The outward shift of the neighbours and defect formation energy of 18 nickel vacancies were computed at the PET-OMat-S level with UPET. The table below collects the results.

```
crystal      crystal structure                                                                 defect  mean outward shift of neighbours (Å)  defect formation energy (eV)
CoNi2Si6                 P-3m1                                           Ni vacancy, cell of 35 atoms                                 -0.12                          2.50
Ti2CoNi3Si6               Amm2                             Ni vacancy (site 1 of 2), cell of 23 atoms                                 -0.08                          2.08
Zr2Ni                   I4/mcm                                           Ni vacancy, cell of 23 atoms                                  0.01                          2.01
CoNi3Si4                    Pm                             Ni vacancy (site 2 of 3), cell of 31 atoms                                 -0.06                          1.91
MgNi4S8                   R-3m                             Ni vacancy (site 2 of 2), cell of 25 atoms                                  0.02                          1.89
Fe2Ni                   I4/mmm  Ni vacancy, −0.5% biaxial strain in the (001) plane, cell of 26 atoms                                 -0.03                          1.87
AlCoNi                    P3m1                                           Ni vacancy, cell of 26 atoms                                 -0.02                          1.74
NiPdSi2                 P2_1/m                                           Ni vacancy, cell of 31 atoms                                 -0.11                          1.72
TiNiGe                    Pnma                                           Ni vacancy, cell of 23 atoms                                 -0.03                          1.42
Al3FeCo2Ni2               I4mm                                           Ni vacancy, cell of 31 atoms                                 -0.03                          1.34
Th2Ni17               P6_3/mmc                            Ni vacancy (10-fold site), cell of 37 atoms                                 -0.05                          1.25
NiRuGe4                   R-3m                                           Ni vacancy, cell of 23 atoms                                 -0.01                          1.20
Al3CoNi2                 P-3m1                                           Ni vacancy, cell of 35 atoms                                 -0.08                          1.07
Ni8Ge                   I4/mmm                  Ni vacancy (next to 2 Ge and 10 Ni), cell of 26 atoms                                 -0.03                          1.02
MnNi2Si                Heusler                                           Ni vacancy, cell of 31 atoms                                 -0.10                          0.87
NiS2                      Pa-3                                           Ni vacancy, cell of 23 atoms                                  0.08                          0.82
Ni23B6                   Fm-3m                            Ni vacancy (next to 4 Ni), cell of 28 atoms                                 -0.10                          0.69
Ni2Si                     Pnma                             Ni vacancy (site 1 of 2), cell of 23 atoms                                 -0.02                          0.53
```

The largest outward shift of the neighbours was found for the Ni vacancy in NiS2, at 0.08 Å. The smallest outward shift of the neighbours belonged to the Ni vacancy in CoNi2Si6, at -0.12 Å. Comparing defect formation energy with outward shift of the neighbours for these crystals gave no clear tendency in either direction. A similar defect formation energy did not mean a similar outward shift of the neighbours: the Ni vacancy in AlCoNi and the Ni vacancy in NiPdSi2 had 1.74 eV and 1.72 eV, yet -0.02 Å and -0.11 Å. The mean outward shift of the neighbours was -0.08 Å for the 6 crystals that contain silicon, and -0.02 Å for the rest.

Only neutral defects were considered, with energies for atoms exchanged with the pure elements.